The table lists mean nearest-neighbour distance and layer spacing for 10 sheets that contain nitrogen. All values were calculated with PET-OMat-S+D3(BJ) in UPET.

```
crystal                     form  mean nearest-neighbour distance (Å)  layer spacing (Å)
HfIN                    2 layers                                 2.44            10.3968
ZrBrN       parallel, Br over Zr                                 2.39             9.7446
Hf2BrN2Cl               3 layers                                 2.34             9.4609
Zr2BrN2Cl               2 layers                                 2.36             9.4582
ZrHfN2Cl2               2 layers                                 2.32             9.1826
TiBrN                   2 layers                                 2.20             8.2507
HfNCl                   2 layers                                 2.28             8.0167
ZrTi3N4Cl4              2 layers                                 2.17             7.8159
SiPbN2                  3 layers                                 1.89             7.1067
Zn2NCl                  3 layers                                 2.05             6.4657
```

The layer spacing of HfIN is 10.3968 Å, the largest here. The layer spacing of Zn2NCl is 6.4657 Å, the smallest here. Mean nearest-neighbour distance and layer spacing tend to rise together. Where the mean nearest-neighbour distance is larger, the layer spacing is mostly larger.

Compare Zr2BrN2Cl with Hf2BrN2Cl. Zr2BrN2Cl has the larger mean nearest-neighbour distance (2.36 Å against 2.34 Å), but its layer spacing is smaller (9.4582 Å against 9.4609 Å). Mean layer spacing: 9.2643 Å for the 4 crystals that contain hafnium, 8.1403 Å for the rest.